This entry records the volume per atom and density of 15 crystals that contain palladium. The values came from PW91 calculations run in GPAW. The mean atomic mass was added from the formula and did not come from the calculations.

```
crystal               volume per atom (Å³)  density (g/cm³)  mean atomic mass (u)
CaPdF6 (R-3)                          15.5            3.490                  32.6
CaPdBr6 (R-3)                         29.9            4.351                  78.2
AuPd (CsCl type)                      16.8           14.955                 151.7
AgPd (P4/mmm)                         16.4           10.830                 107.1
BePd (CsCl type)                      11.4            8.423                  57.7
Pd2Ge (P6_3/mmc)                      15.4           10.287                  95.2
ZnBe4Pd (F-43m)                        9.9            5.807                  34.6
CuPd (CsCl type)                      13.8           10.259                  85.0
K2PdF4 (I4/mmm)                       17.8            3.468                  37.2
Rb4PdPtF12 (R-3m)                     18.8            4.266                  48.4
FePd3 (Cu3Au type)                    14.7           10.574                  93.8
Al2Pd (antifluorite)                  17.5            5.069                  53.5
MnPd (CsCl type)                      15.0            8.936                  80.7
PdTe2 (CdI2 type)                     25.1            7.969                 120.5
Li3Pd (I4/mmm)                        14.9            3.552                  31.8
```

The density was highest for AuPd (14.955 g/cm³) and lowest for K2PdF4 (3.468 g/cm³). A higher mean atomic mass tended to go with a higher density in this table. One case ran the other way: PdTe2, with the higher mean atomic mass (120.5 u against 85.0 u for CuPd), had a density of 7.969 g/cm³, lower than the 10.259 g/cm³ of CuPd. Why PdTe2 was less dense than CuPd despite heavier atoms: each atom took up more room (25.1 Å³ against 13.8 Å³). With density equal to mean atomic mass over volume per atom, this was the full explanation.